Defect formation energy, outward shift of the neighbours and gap between filled and empty levels of point defects in crystals that contain barium

The table we put together listed the defect formation energy, outward shift of the neighbours and gap between filled and empty levels of 8 point defects in crystals that contain barium, all calculated with r2SCAN+rVV10 in the unnamed code.

| crystal | crystal structure | defect | defect formation energy (eV) | mean outward shift of neighbours (Å) | gap between filled and empty levels (eV) |
|---|---|---|---|---|---|
| Ba3Nb2ZnO9 | P-3m1 | Nb vacancy, cell of 29 atoms | 16.965 | 0.22 | 0.000 |
| BaAlGeF | P4/nmm | F vacancy, cell of 31 atoms | 5.950 | 0.16 | 0.000 |
| BaTi2PbO6 | Imm2 | O vacancy (site 3 of 3), cell of 29 atoms | 5.751 | 0.08 | 0.260 |
| Ba3SrMo4O16 | P1 | O vacancy (site 2 of 16), cell of 23 atoms | 5.348 | 0.05 | 1.567 |
| BaSnP2O8 | C2/m | O vacancy (site 2 of 3), cell of 35 atoms | 4.274 | -0.25 | 4.169 |
| BaS2 | C2/c | Ba vacancy, cell of 23 atoms | 2.089 | -0.01 | 0.000 |
| BaAg2O2 | I4_1/amd | Ag vacancy, cell of 29 atoms | 1.446 | 0.18 | 0.000 |
| BaO2 | Pnma | O vacancy (site 2 of 2), cell of 23 atoms | 0.790 | -0.31 | 3.857 |

As a tendency rather than a strict rule, the crystals with the larger outward shifts of the neighbours had the smaller gaps between filled and empty levels. One exception was the O vacancy in BaTi2PbO6 against the Ba vacancy in BaS2. The O vacancy in BaTi2PbO6 had the larger outward shift of the neighbours (0.08 Å against -0.01 Å), yet its gap between filled and empty levels was larger, 0.260 eV against 0.000 eV.